This record gives calculated static permittivity and maximum zone-centre phonon frequency without LO shift for 15 crystals that contain oxygen. The calculations were run in Quantum ESPRESSO 7.5 with PBE. The mean atomic mass was not a result of the calculations. It followed from the chemical formula.

| crystal | static relative permittivity | mean atomic mass (u) | max. phonon at Γ, no LO shift (cm⁻¹) |
|---|---|---|---|
| KNbO3 (Amm2) | 332.8 | 36 | 604.9 |
| PbTiO3 (R3m) | 141.6 | 61 | 572.5 |
| HfO2 (P4_2/mnm) | 26.9 | 70 | 770.0 |
| CdTiO3 (R-3) | 24.2 | 42 | 658.8 |
| Ba2MgWO6 (Fm-3m) | 23.5 | 58 | 779.5 |
| La2SO2 (P-3m1) | 17.4 | 68 | 393.3 |
| GeO2 (rutile) | 15.9 | 35 | 786.6 |
| Li8ZrO6 (R-3) | 15.0 | 16 | 649.0 |
| CuScO2 (P6_3/mmc) | 14.6 | 35 | 710.0 |
| MgZnO2 (R3m) | 8.0 | 30 | 527.6 |
| MgZnO2 (P-4m2) | 7.8 | 30 | 514.3 |
| CsLiH4SO5 (Cm) | 6.7 | 21 | 3366.1 |
| NaNO2 (Imm2) | 5.4 | 17 | 1309.8 |
| Si2GeO6 (C2) | 5.1 | 25 | 1086.1 |
| SiO2 (P4_32_12) | 4.1 | 20 | 1169.0 |

KNbO3 came out with the highest static permittivity, 332.8. At the other end, SiO2 gave 4.1. Crystals with a higher mean atomic mass generally had a higher static permittivity as well. Against the tendency, La2SO2 shows a higher mean atomic mass than KNbO3 (68 u vs. 36 u), while its static permittivity is lower (17.4 vs. 332.8).